This table records the calculated maximum shift of a host atom and maximum gap near the Fermi level for 9 lithium interstitials. All calculations were done with PBE+D3(BJ) in VASP.

```
crystal     crystal structure                                                                        defect  max. shift of a host atom (Å)  max. gap near the Fermi level (eV)
WTeS                    P-3m1  Li interstitial, −2.25% biaxial strain in the (0001) plane, cell of 25 atoms                            0.1                               0.485
MgCl2                    R-3m                                             Li interstitial, cell of 37 atoms                            0.1                               5.482
W3MoSe2S6                P3m1                                             Li interstitial, cell of 37 atoms                            0.1                               0.480
Ga3InSe2S2               P3m1                                             Li interstitial, cell of 33 atoms                            0.3                               0.804
BiSb3Te3S3                 Cm                                             Li interstitial, cell of 31 atoms                            0.4                               0.395
WSe2                 P6_3/mmc   Li interstitial, −4.5% biaxial strain in the (0001) plane, cell of 25 atoms                            0.9                               0.860
MoSe2                P6_3/mmc                                             Li interstitial, cell of 25 atoms                            1.0                               0.661
WMo3S8                  P-6m2                                             Li interstitial, cell of 49 atoms                            1.4                               0.591
MgI2O6                     P3                                             Li interstitial, cell of 28 atoms                            2.0                               3.083
```

No clear connection between the maximum gap near the Fermi level and the maximum shift of a host atom was found in this set.